The onset of strong absorption and refractive index at 589 nm of crystals of space group R-3m

In the following table you will find 7 crystals of space group R-3m together with their onset of strong absorption and refractive index at 589 nm. All of these numbers were calculated with r2SCAN in VASP.

<table>
<tr><th>crystal</th><th>onset of absorption above 10 per μm (eV)</th><th>refractive index at 589 nm</th></tr>
<tr><td>CdCN2</td><td>4.4</td><td>2.148</td></tr>
<tr><td>ZnCdC2N4</td><td>4.4</td><td>2.206</td></tr>
<tr><td>ZnCN2</td><td>4.5</td><td>2.270</td></tr>
<tr><td>AlAgO2</td><td>3.4</td><td>2.448</td></tr>
<tr><td>ScAgO2</td><td>3.3</td><td>2.475</td></tr>
<tr><td>Al4C3</td><td>3.8</td><td>2.849</td></tr>
<tr><td>Ga4C3</td><td>2.6</td><td>3.590</td></tr>
</table>

The highest refractive index at 589 nm in the table belongs to Ga4C3, at 3.590, and the lowest to CdCN2, at 2.148. As a tendency, the onset of strong absorption falls as the refractive index at 589 nm rises in this table.

ZnCN2 and CdCN2 go against this: with 2.270 against 2.148, ZnCN2 has the higher refractive index at 589 nm, while its onset of strong absorption (4.5 eV) is higher than that of CdCN2 (4.4 eV). Averaged over the 3 crystals that contain nitrogen, the refractive index at 589 nm is 2.208, compared with 2.841 for the remaining crystals.